Table of band gap, volume per atom and density: crystals that contain hafnium

The following 9 crystals that contain hafnium were calculated with WC in SIESTA, and the table reports their band gap, volume per atom and density. Of the quantities listed, the mean atomic mass is the one determined by the formula and not by the calculations.

| crystal | structure | band gap (eV) | volume per atom (Å³) | density (g/cm³) | mean atomic mass (u) |
|---|---|---|---|---|---|
| HfSn3S8 | R-3m | 0.482 | 23.327 | 4.7 | 65.92 |
| Zr3HfSe8 | P1 | 0.537 | 22.478 | 6.7 | 90.33 |
| ZrHfTi2Si3Ge | Pm | 0.000 | 16.235 | 6.7 | 65.29 |
| HfTi3Si3Ge | Pm | 0.000 | 15.513 | 6.4 | 59.87 |
| Ba2ZrHfO6 | P4/mmm | 3.176 | 14.562 | 7.3 | 64.04 |
| Hf2SiC | Imm2 | 0.000 | 14.364 | 11.5 | 99.27 |
| SrZrHfPbO6 | F-43m | 2.947 | 14.086 | 7.8 | 66.05 |
| HfTiPb2O6 | R3m | 2.485 | 13.097 | 9.3 | 73.68 |
| ZrHf4TiN6 | C2/m | 0.000 | 11.255 | 11.5 | 78.09 |

Comparing the band gap with the mean atomic mass across the table reveals no consistent pattern. The 3 crystals that contain oxygen have a mean band gap of 2.869 eV, compared with 0.170 eV for the others.